This table collects calculated bulk modulus, mean nearest-neighbour distance, minimum optical phonon frequency and maximum zone-centre phonon frequency without LO shift for 8 crystals that contain iodine. The calculations used PBE and were carried out in VASP 6.6.1.

| crystal | structure | bulk modulus (GPa) | mean nearest-neighbour distance (Å) | min. optical phonon at Γ (cm⁻¹) | max. phonon at Γ, no LO shift (cm⁻¹) |
|---|---|---|---|---|---|
| Cu3I2Br | Imm2 | 39.68 | 2.551 | 42.20 | 146.8 |
| Na2CaIN | P4/mmm | 32.21 | 2.629 | 61.72 | 303.7 |
| Mg4PI5 | P-62m | 21.67 | 2.687 | -129.79 | 374.3 |
| CaMgAsI | Pmm2 | 23.63 | 2.757 | 39.42 | 325.4 |
| NaAg3I4 | P-43m | 20.58 | 2.901 | 24.17 | 144.3 |
| CsNaI2 | P-3m1 | 10.95 | 3.486 | 42.31 | 131.4 |
| CsTlI2 | P-3m1 | 10.56 | 3.685 | 24.47 | 63.9 |
| Rb2IBr | P4/mmm | 12.32 | 3.736 | 33.53 | 87.1 |

Across the table, Rb2IBr is at the top end of the mean nearest-neighbour distance range with 3.736 Å, and Cu3I2Br is at the bottom end with 2.551 Å. As a rule, the bulk modulus falls as the mean nearest-neighbour distance rises, although individual crystals deviate. Compare CaMgAsI and Mg4PI5: the mean nearest-neighbour distance is 2.757 Å for CaMgAsI and 2.687 Å for Mg4PI5, so CaMgAsI has the larger mean nearest-neighbour distance. Its bulk modulus is nevertheless higher, at 23.63 GPa against 21.67 GPa. The table reports imaginary phonon frequencies as negative values. A structure with one or more of these is not stable in this form.